The table lists the distance to the site's neighbours and density of states near the Fermi level of 7 point defects in crystals that contain cobalt, calculated with r2SCAN in the unnamed code.

```
crystal   crystal structure                      defect  mean distance to neighbours (Å)  DOS within 0.4 eV of the Fermi level (states/eV per atom)
FeCo              CsCl type  Pb-doped, cell of 32 atoms                            2.593                                                       0.41
CoPtSiGe             Pmc2_1  Fe-doped, cell of 32 atoms                            2.553                                                       0.26
Co13Pt3               P-6m2  Fe-doped, cell of 48 atoms                            2.539                                                       0.80
Mn2GaCo               F-43m  Si-doped, cell of 32 atoms                            2.504                                                       0.34
CoSi2              fluorite  Na-doped, cell of 24 atoms                            2.443                                                       0.40
FeCo3B4                  Pm  Ga-doped, cell of 32 atoms                            2.244                                                       0.39
CoPtO2                 R-3m   P-doped, cell of 28 atoms                            2.061                                                       0.35
```

No clear relation between distance to the site's neighbours and density of states near the Fermi level showed up in this table. Of all entries, the distance to the site's neighbours was largest for Pb-doped FeCo (2.593 Å) and smallest for P-doped CoPtO2 (2.061 Å).